### Calculated minimum direct gap and electron affinity of films that contain sulfur

For 9 films that contain sulfur, the table reports the minimum direct gap and electron affinity as calculated with r2SCAN in the unnamed code. The calculations use crystal structures relaxed beforehand with another method, PBE.

```
crystal           crystal structure    film  minimum direct gap (eV)  electron affinity (eV)
TaAgS3(110)                    Cmcm  13.2 Å                     0.56                   5.568
PdSeS(100)                   Pca2_1  11.7 Å                     0.78                   4.646
Pb4TeSeS2(11-20)                R3m   6.6 Å                     1.06                   3.881
Ag4GeCS6(010)                    Cm   5.9 Å                     1.21                   4.600
Pb3Se2S(001)                   Immm  13.0 Å                     1.24                   3.651
CdPbSeS(11-20)                  R3m   6.3 Å                     1.97                   3.634
CdS(10-10)                 wurtzite   7.3 Å                     1.99                   4.218
ZnS(10-10)                   P6_3mc  10.0 Å                     2.37                   3.727
Li3PSe2S2(100)              P-42_1m   9.2 Å                     2.42                   3.858
```

Crystals with a larger electron affinity tend to have a smaller minimum direct gap, though not in every case. One exception involves Li3PSe2S2(100) and CdPbSeS(11-20). The electron affinity of Li3PSe2S2(100) (3.858 eV) exceeds that of CdPbSeS(11-20) (3.634 eV), while its minimum direct gap (2.42 eV) is larger than that of CdPbSeS(11-20) (1.97 eV). Another exception appears with Pb3Se2S(001) and CdS(10-10). Although CdS(10-10) has the larger electron affinity, 4.218 eV compared with 3.651 eV for Pb3Se2S(001), its minimum direct gap of 1.99 eV is larger than that of Pb3Se2S(001), which is 1.24 eV. A similar electron affinity does not mean a similar minimum direct gap: Pb4TeSeS2(11-20) has 3.881 eV and 1.06 eV, Li3PSe2S2(100) has 3.858 eV and 2.42 eV. Averaged over the 3 crystals that contain lead, the electron affinity is 3.722 eV. The remaining crystals average 4.436 eV.